**Calculated band gaps for crystals of three elements**

The table summarizes the band gaps computed for 9 crystals of three elements, using the PBE+D3(BJ) method as implemented in GPAW. All calculations were carried out on structures previously relaxed with PBE. The mean atomic mass column is determined by the formula of each crystal, not by the calculations.

| crystal | mean atomic mass (u) | band gap (eV) |
|---|---|---|
| Al3As2P (P3m1) | 44 | 1.419 |
| Ga2PN (P3m1) | 46 | 0.000 |
| Be2TeSe (P-4m2) | 56 | 1.898 |
| Al2SbAs (R3m) | 63 | 0.406 |
| Na5Au3O4 (I4/mmm) | 64 | 0.239 |
| GaIn2P3 (I-4m2) | 65 | 0.640 |
| Ga3Sb2P (Imm2) | 81 | 0.000 |
| Cd3Se2S (Imm2) | 88 | 0.605 |
| ZnCd2Te3 (P6_3mc) | 112 | 0.621 |

For the 3 crystals that contain gallium, the band gap averages 0.213 eV, against 0.865 eV for all other entries. The mean atomic mass and the band gap of the listed crystals do not appear to be correlated in any clear way. Band gaps obtained with PBE+D3(BJ) are usually smaller than measured ones.